Here you find 21 sheets that contain indium with their mean nearest-neighbour distance and minimum direct gap, each calculated with r2SCAN+D3(BJ) in the unnamed plane-wave code.

\begin{tabular}{lrrr}
\hline
crystal & form & mean nearest-neighbour distance (Å) & minimum direct gap (eV) \\
\hline
Ga4In2SeS5 & single layer & 2.39 & 2.5 \\
GaIn2Se3 & single layer & 2.51 & 2.3 \\
GaInTeSe & single layer & 2.63 & 2.2 \\
GaIn3Se3S & single layer & 2.52 & 2.2 \\
Ga3In3TeSe5 & single layer & 2.52 & 2.2 \\
AlIn3Se4 & 2 layers & 2.54 & 2.1 \\
GaInSe2 & 3 layers & 2.51 & 2.0 \\
GaInS2 & 2 layers & 2.43 & 1.9 \\
In2TeSe & single layer & 2.74 & 1.6 \\
Ga3InSe4 & 3 layers & 2.47 & 1.6 \\
InS & 3 layers & 2.52 & 1.5 \\
InTe & parallel, Te over a hollow & 2.81 & 1.5 \\
ScInTeSe2 & single layer & 2.76 & 1.4 \\
Ga3In3Te4Se2 & 2 layers & 2.61 & 1.4 \\
InGeTe3 & single layer & 2.63 & 1.3 \\
In2SeS & 4 layers & 2.58 & 1.3 \\
In4TeSeS2 & 3 layers & 2.58 & 1.3 \\
InBiTe3 & single layer & 3.00 & 1.2 \\
GaInTe2 & 3 layers & 2.68 & 1.1 \\
InSbTe2Se & single layer & 2.92 & 1.0 \\
InSbSe3 & 2 layers & 2.76 & 1.0 \\
\hline
\end{tabular}

Of all entries, InBiTe3 shows the largest mean nearest-neighbour distance (3.00 Å) and Ga4In2SeS5 the smallest (2.39 Å). The minimum direct gap and the mean nearest-neighbour distance mostly move in opposite directions: where the minimum direct gap is larger, the mean nearest-neighbour distance is usually smaller. GaInTeSe and InS go against the tendency. The minimum direct gap of GaInTeSe is larger (2.2 eV, compared with 1.5 eV), and still its mean nearest-neighbour distance is larger: 2.63 Å compared with 2.52 Å. In2TeSe and In2SeS also break the trend: In2TeSe has the larger minimum direct gap (1.6 eV against 1.3 eV), yet its mean nearest-neighbour distance is larger (2.74 Å against 2.58 Å).